The longitudinal speed of sound and melting point shown below were not measured but calculated, with PBEsol in Quantum ESPRESSO, for 8 crystals with the rock-salt structure. Melting was simulated with a machine-learned potential, and the result corrected to PBEsol.

| crystal | longitudinal speed of sound (km/s) | melting point (K) |
|---|---|---|
| SnTe | 3.69 | 966.0 |
| PbSe | 3.36 | 1273.7 |
| PbTe | 3.13 | 1153.8 |
| BaS | 4.30 | 2218.8 |
| CaS | 6.63 | 2488.8 |
| PbS | 3.64 | 1327.8 |
| BaSe | 3.73 | 2087.6 |
| SrSe | 4.26 | 2344.4 |

As a rule of thumb for this table, a higher longitudinal speed of sound mostly comes with a higher melting point, even if not every pair of crystals follows it. The comparison of SnTe with PbSe goes against the trend. Although SnTe has the higher longitudinal speed of sound of the two, 3.69 km/s rather than 3.36 km/s, its melting point is lower: 966.0 K against 1273.7 K. SnTe and BaSe are close in longitudinal speed of sound, at 3.69 km/s and 3.73 km/s, but they differ clearly in melting point, which is 966.0 K for SnTe and 2087.6 K for BaSe.